For 13 crystals that contain rhodium we collect here the degrees of spin polarisation near the Fermi level, obtained from calculations with PBEsol in GPAW. It should be kept in mind that the mean atomic mass follows from the formula alone and is not a computed result.

| crystal | structure | degree of spin polarisation (%) | mean atomic mass (u) |
|---|---|---|---|
| CaRh2O6 | P-31m | 39 | 38.0 |
| Co3Rh3Ru2 | P3m1 | 20 | 86.0 |
| Co2NiRh | Cmmm | 47 | 69.9 |
| RhRu | CsCl type | 11 | 102.0 |
| CuAgRhRu | F-43m | 25 | 93.8 |
| AlNiRhRu | F-43m | 1 | 72.4 |
| CrRh3 | Cu3Au type | 39 | 90.2 |
| Co7Rh | Amm2 | 33 | 64.4 |
| NiAgRh6 | P-6m2 | 27 | 98.0 |
| CrRhS2O2 | Cmmm | 58 | 41.8 |
| Co2Rh | C2/m | 16 | 73.6 |
| Co5Rh | C2/m | 47 | 66.3 |
| AlCoRh | Pmmm | 52 | 62.9 |

On the whole, the degree of spin polarisation near the Fermi level is lower in crystals whose mean atomic mass is higher, although not in every case. One exception is NiAgRh6: its mean atomic mass of 98.0 u is higher than that of AlNiRhRu (72.4 u), but its degree of spin polarisation near the Fermi level, 27 %, is higher than the 1 % of AlNiRhRu.

The degree of spin polarisation near the Fermi level spans a range from 1 % for AlNiRhRu to 58 % for CrRhS2O2. A useful split is between the 4 crystals that contain ruthenium and the others. The mean degree of spin polarisation near the Fermi level is 14 % for the former and 40 % for the latter. Calculations of this kind do not tell us whether all of these crystals can be made, and some of them exist only on paper.